# Maximum gap near the Fermi level and distance to the site's neighbours computed for point defects in crystals that contain gallium

The maximum gap near the Fermi level and distance to the site's neighbours of 14 point defects in crystals that contain gallium are given in the table. All of them were obtained from calculations with PBEsol in GPAW 26.7.0.

\begin{tabular}{lrrrr}
\hline
crystal & crystal structure & defect & max. gap near the Fermi level (eV) & mean distance to neighbours (Å) \\
\hline
AlGaInSb3 & Imm2 & 16.7\% Ge & 0.20 & 2.55 \\
AlGaInAs3 & P3m1 & Se-doped, cell of 24 atoms & 0.24 & 2.66 \\
GaSb3Te2Se4 & – & Br-doped, sheet, cell of 20 atoms & 0.26 & 3.02 \\
GaInTe2 & – & 25\% Ge, sheet & 0.31 & 2.75 \\
GaAs & zinc blende & 6.25\% Si & 0.43 & 2.40 \\
GaCuS2 & I-42d & Si-doped, cell of 32 atoms & 0.63 & 2.29 \\
GaAlAs2 & F-43m & 12.5\% Sn & 0.64 & 2.63 \\
GaSBr & – & 8.33\% As, sheet & 0.81 & 2.54 \\
Ga2TeSe & – & 12.5\% Cd, sheet & 0.89 & 2.72 \\
ScAlGaN3 & P3m1 & Zr-doped, cell of 24 atoms & 1.06 & 2.20 \\
GaTe & – & Bi-doped, sheet, cell of 36 atoms & 1.26 & 2.67 \\
Al2GaAs3 & Imm2 & Te-doped, cell of 30 atoms & 1.32 & 2.70 \\
GaCuI4 & I-4 & Cd-doped, cell of 30 atoms & 1.32 & 2.79 \\
Ga3In3Se4S2 & – & 16.7\% Cl, sheet & 1.51 & 2.60 \\
\hline
\end{tabular}

- The distance to the site's neighbours is largest for Br-doped GaSb3Te2Se4 (3.02 Å) and smallest for Zr-doped ScAlGaN3 (2.20 Å).
- The distance to the site's neighbours does not follow the maximum gap near the Fermi level in any obvious way in this set.
- Among the 4 crystals that contain tellurium, the distance to the site's neighbours averages 2.79 Å, while the other crystals average 2.54 Å.